For 14 crystals of three elements, the effective hole mass and density below were computed with r2SCAN+rVV10 using the unnamed plane-wave code.

| crystal | structure | hole mass (mₑ) | density (g/cm³) |
|---|---|---|---|
| ZnCoS2 | P-4m2 | 2.100 | 4.157 |
| Hf3TiS8 | P-3m1 | 0.860 | 5.372 |
| Ge2SeS | P1 | 0.976 | 4.730 |
| Mo4Te3S5 | Cm | 1.113 | 6.115 |
| LiAlS2 | I-42d | 0.742 | 2.080 |
| HgPbI4 | R-3m | 0.892 | 6.483 |
| ZnSnO2 | P4/nmm | 0.590 | 6.214 |
| Tl2ICl | Amm2 | 0.378 | 6.865 |
| SnPS3 | Pc | 0.738 | 3.497 |
| Si3Ge3N8 | Cc | 1.466 | 4.347 |
| Cs2Pb2O3 | R-3m | 0.313 | 6.552 |
| MnWO4 | P2/c | 1.020 | 7.416 |
| In2ICl | Amm2 | 0.300 | 4.983 |
| Lu2Zr2O7 | Fd-3m | 1.235 | 7.681 |

Of all entries, Lu2Zr2O7 has the highest density, at 7.681 g/cm³, while LiAlS2 has the lowest, at 2.080 g/cm³. These data show no clear trend of effective hole mass with density. For the 4 crystals that contain oxygen, the density averages 6.966 g/cm³. For the others it averages 4.863 g/cm³.